We calculated the densities of 19 crystals that contain nitrogen with PET-OMAD-S as implemented in UPET, and the values are collected in the table. The mean atomic mass column was determined from the composition alone and did not depend on the calculations.

```
crystal              density (g/cm³)  mean atomic mass (u)
Ta2CN (Cmc2_1)                14.717                    97
Ba2CdN2 (I4/mmm)               5.863                    83
In3AsN2 (P3m1)                 6.475                    75
Zr2Hf2NbN5 (I4/mmm)           10.263                    70
Ta3NbV2N6 (P3)                10.703                    68
LuN2 (fluorite)                9.330                    68
Al2In2As3N (Amm2)              4.992                    65
LaYN2 (C2/m)                   6.518                    64
AlGaIn4N6 (Cm)                 6.380                    53
BaCSNCl (P2_1/m)               3.388                    46
RbN2 (I4/mmm)                  2.888                    38
ZrV3CN3 (Amm2)                 6.557                    37
VMo2Si2N5 (R3m)                7.010                    37
YSc6AlN8 (C2/m)                4.595                    31
Ti4VCN4 (Immm)                 5.590                    31
Al4AsN3 (Pm-3m)                4.236                    28
Ca2HN (P-3m1)                  2.514                    24
Sc2BN3 (P3m1)                  3.411                    24
Si5GeN8 (R-3m)                 4.499                    23
```

The highest density in the set belonged to Ta2CN, at 14.717 g/cm³, while Ca2HN had the lowest density, at 2.514 g/cm³. Crystals with a higher density generally had a higher mean atomic mass, although the trend was not strict.

An exception was ZrV3CN3, whose density of 6.557 g/cm³ exceeded the 4.992 g/cm³ of Al2In2As3N, while its mean atomic mass of 37 u was lower than the 65 u of Al2In2As3N. The volume per atom of Al2In2As3N is 21.7 Å³, against 9.4 Å³ for ZrV3CN3. This larger volume makes Al2In2As3N the less dense crystal even though its atoms are heavier.